## Crystals of space group P-3m1 and their band gaps

So far, 9 crystals of space group P-3m1 have been calculated with HSE03 in VASP, and their band gaps are listed in the table. Before these calculations, all structures were relaxed with PBE+D3(BJ). The mean atomic mass is not a calculated result but follows from the formula.

| crystal | band gap (eV) | mean atomic mass (u) |
|---|---|---|
| Ga2CdSnO6 | 0.30 | 47 |
| WTeS | 0.50 | 114 |
| GeSn3Se8 | 0.51 | 88 |
| HfTiS4 | 0.69 | 59 |
| Hf5Se8S2 | 0.77 | 106 |
| MoSeS | 0.93 | 69 |
| HfSeS | 1.07 | 97 |
| PtSn2S6 | 1.12 | 69 |
| ZrV2H2O6 | 3.87 | 26 |

In this table, band gap and mean atomic mass show no clear relation to each other. The largest band gap in the table belongs to ZrV2H2O6, at 3.87 eV, and the smallest to Ga2CdSnO6, at 0.30 eV.